Summary of Debye temperature and density for crystals that contain nickel

Below are the Debye temperature and density of 16 crystals that contain nickel, as calculated using MACE-MPA-0 in MACE. The mean atomic mass is not a calculated result: it follows directly from the chemical formula.

| crystal | elastic Debye temperature (K) | mean atomic mass (u) | density (g/cm³) |
|---|---|---|---|
| Co3Ni3PtW (P-4m2) | 430 | 91.47 | 12.660 |
| NiPdSi2 (Pmn2_1) | 438 | 55.32 | 6.814 |
| Fe3NiAsP (Pmn2_1) | 367 | 55.35 | 7.813 |
| NiAuSn8 (C222) | 149 | 120.53 | 8.099 |
| NiPdGe2 (P2_1/m) | 301 | 77.59 | 8.506 |
| Co2Ni4PdPt (Pmmm) | 428 | 81.77 | 11.088 |
| FeCo2NiB4 (Pm) | 684 | 34.46 | 7.339 |
| HfFeNi (Imma) | 339 | 97.68 | 11.515 |
| VCoNiSi6 (I4mm) | 491 | 37.45 | 4.484 |
| MnNi3 (Cu3Au type) | 508 | 57.75 | 8.382 |
| NiPtSiGe (Pmc2_1) | 341 | 88.62 | 10.193 |
| Ti4Ni2PdPtSi4 (Pm) | 473 | 60.22 | 7.082 |
| MnNi6Pt (Pmm2) | 395 | 75.27 | 10.551 |
| CoNiPd2 (Cm) | 364 | 82.62 | 10.265 |
| CoNiW2 (Pmmm) | 371 | 121.33 | 15.216 |
| Mn2GaTlNi4 (R-3m) | 283 | 77.34 | 9.533 |

For Debye temperature, the extremes are FeCo2NiB4 at 684 K and NiAuSn8 at 149 K, the former being the highest and the latter the lowest in the table. There is a general tendency for the Debye temperature to be lower where the mean atomic mass is higher.

CoNiW2 and Mn2GaTlNi4 are an exception: the mean atomic mass of CoNiW2 is higher (121.33 u against 77.34 u), but its Debye temperature of 371 K is higher than that of Mn2GaTlNi4 (283 K). Although the mean atomic mass of NiAuSn8 (120.53 u) is close to that of CoNiW2 (121.33 u), their Debye temperatures differ markedly: 149 K against 371 K.